Below are 14 films with (10-10) faces with their mean nearest-neighbour distance and work function, each calculated in the unnamed plane-wave code using PBEsol.

| crystal | crystal structure | film | mean nearest-neighbour distance (Å) | work function (eV) |
|---|---|---|---|---|
| Ta4Nb2C3(10-10) | – | 8 Å, Nb at the surface | 2.136 | 3.320 |
| Mo3P2C(10-10) | R32 | 7.8 Å | 2.225 | 4.434 |
| Ta2AlC(10-10) | P6_3/mmc | 13.3 Å | 2.304 | 4.235 |
| MgSc2N(10-10) | P6_3/mmc | 13.9 Å | 2.398 | 3.161 |
| Co(10-10) | hcp | 8.5 Å | 2.407 | 4.874 |
| Mn5Pd3Pt2Ge5(10-10) | – | 10 Å, Pt at the surface | 2.533 | 4.759 |
| Zn3Ga3CuAu2(10-10) | – | 12 Å, Cu at the surface | 2.555 | 4.574 |
| ZrRuAs(10-10) | P-62m | 11.4 Å | 2.567 | 3.724 |
| Rh7Ge2Pb5(10-10) | – | 11 Å, Ge at the surface | 2.589 | 4.205 |
| ThRh2(10-10) | P6_3/mmc | 16.2 Å | 2.693 | 3.448 |
| AuSn(10-10) | NiAs type | 7.5 Å | 2.778 | 4.243 |
| Zr6GeBi2(10-10) | P-62m | 6.6 Å | 2.791 | 3.750 |
| Bi2Se(10-10) | P-3m1 | 10.8 Å | 2.902 | 4.215 |
| Li7La3In2Bi6(10-10) | – | 12 Å, In at the surface | 2.917 | 4.564 |

The work function and the mean nearest-neighbour distance show no clear relation here. Compare Ta2AlC(10-10) and AuSn(10-10). Their work functions nearly match at 4.235 eV and 4.243 eV, while their mean nearest-neighbour distances stand clearly apart at 2.304 Å and 2.778 Å.